Lattice parameter c, formation energy, density and minimum direct gap of crystals of space group R3 that contain selenium

With rev-vdW-DF2 in VASP 6.6.1, the lattice parameter c, formation energy, density and minimum direct gap were calculated for 6 crystals of space group R3 that contain selenium. The results are listed in the table.

| crystal | c (Å) | formation energy (eV/atom) | density (g/cm³) | minimum direct gap (eV) |
|---|---|---|---|---|
| Ni2P2Se3S3 | 18.96 | -0.23 | 4.36 | 0.353 |
| ZrTiPtSe6 | 18.48 | -0.90 | 6.49 | 0.498 |
| ZrPtSnSe6 | 18.22 | -0.62 | 6.54 | 0.773 |
| ZrHfPtSe6 | 18.68 | -0.96 | 7.20 | 0.888 |
| Mn2P2Se3S3 | 19.40 | -0.34 | 3.92 | 0.974 |
| Hf3Se5S | 18.40 | -1.41 | 7.28 | 1.199 |

The lattice parameter c and the density tend to move in opposite directions. A larger lattice parameter c is mostly found with a lower density. ZrHfPtSe6 is an exception. Its lattice parameter c is larger than that of ZrTiPtSe6 (18.68 Å against 18.48 Å). Yet its density, 7.20 g/cm³, is higher than that of ZrTiPtSe6, 6.49 g/cm³. Of these crystals, 3 contain sulfur. Their mean lattice parameter c is 18.92 Å. For the others, it is 18.46 Å. The lattice parameter c ranges from 18.22 Å for ZrPtSnSe6 to 19.40 Å for Mn2P2Se3S3.